**Calculated minimum direct gap, ionisation energy and surface energy of films that contain phosphorus**

This table contains 8 films that contain phosphorus together with their minimum direct gap, ionisation energy and surface energy. None of the values were taken from elsewhere, since I calculated all of them with PBEsol in Quantum ESPRESSO.

| crystal | crystal structure | film | minimum direct gap (eV) | ionisation energy (eV) | surface energy (J/m²) |
|---|---|---|---|---|---|
| Ga3AsPN(010) | Cm | 7.3 Å | 1.6 | 5.37 | 0.714 |
| AlGa4AsP4(11-20) | R3m | 7.8 Å | 1.5 | 5.35 | 0.842 |
| AlInSbP(11-20) | P3m1 | 6.4 Å | 1.1 | 5.16 | 0.588 |
| CdGeP2(11-20) | R3m | 8.0 Å | 0.6 | 5.13 | 0.420 |
| ZnGeAsP(11-20) | R3m | 7.8 Å | 0.7 | 5.08 | 0.705 |
| In2AsP(11-20) | R3m | 8.4 Å | 1.0 | 5.06 | 0.589 |
| Al3GaSb3P(010) | Cm | 8.5 Å | 1.1 | 4.97 | 0.608 |
| AlGaSbP(11-20) | P3m1 | 16.4 Å | 0.4 | 4.58 | 0.428 |

Of all the crystals in the table, Ga3AsPN(010) has the largest minimum direct gap (1.6 eV) and AlGaSbP(11-20) the smallest (0.4 eV). As far as I can see, the surface energy tends to be higher where the minimum direct gap is larger, with some exceptions. I noticed at least one case that does not fit. With 1.1 eV, the minimum direct gap of AlInSbP(11-20) is larger than the 0.7 eV of ZnGeAsP(11-20), but the surface energy of AlInSbP(11-20) is lower, at 0.588 J/m² against 0.705 J/m².